# Density of states near the Fermi level and surface energy calculated for films with (001) faces

We calculated the density of states near the Fermi level and surface energy of 9 films with (001) faces with PBEsol in GPAW. The results are collected in the table.

| crystal | crystal structure | film | DOS within 0.2 eV of the Fermi level (states/eV per atom) | surface energy (J/m²) |
|---|---|---|---|---|
| MoGe2(001) | Pnma | 4.3 Å | 0.812 | 2.368 |
| CaAg(001) | Cmcm | 4.6 Å | 0.396 | 0.751 |
| Mo2C(001) | Pbcn | 10.4 Å | 0.734 | 3.597 |
| ZrN(001) | rock salt | 13.7 Å | 0.299 | 1.614 |
| TaB(001) | Cmcm | 7.9 Å | 0.257 | 3.815 |
| Co2Cu3(001) | Immm | 18.9 Å | 0.953 | 3.296 |
| Li(001) | fcc | 6.5 Å | 0.602 | 0.509 |
| PdSi(001) | P2_13 | 4.8 Å | 0.289 | 0.795 |
| TaW6(001) | C2/m | 7.0 Å | 0.775 | 4.111 |

Of the crystals listed, TaW6(001) has the highest surface energy (4.111 J/m²) and Li(001) the lowest (0.509 J/m²). The surface energy does not follow the density of states near the Fermi level in any clear way here.